The table below covers 6 films with (110) faces. Its columns give the ionisation energy, surface energy and electron affinity. None of these values was measured. They come from PBEsol+D3(BJ) calculations in SIESTA.

```
crystal      crystal structure    film  ionisation energy (eV)  surface energy (J/m²)  electron affinity (eV)
CaSO4(110)               F-43m   6.0 Å                   7.470                   0.19                    2.07
ZnSe(110)          zinc blende  12.0 Å                   5.852                   0.74                    3.92
HgS(110)           zinc blende   4.2 Å                   5.608                   0.48                    4.03
ZnO(110)             rock salt   6.0 Å                   4.986                   2.37                    4.88
MgO(110)             rock salt   6.0 Å                   4.441                   2.99                    2.49
MgZnO2(110)             P4/mmm  17.0 Å                   4.391                   1.56                    2.81
```

In most cases a higher surface energy goes with a lower ionisation energy. Compare ZnSe(110) with HgS(110). The surface energy is 0.74 J/m² for ZnSe(110) and 0.48 J/m² for HgS(110). By the tendency, you would expect the opposite of what we find: the ionisation energy of ZnSe(110) is higher, 5.852 eV against 5.608 eV.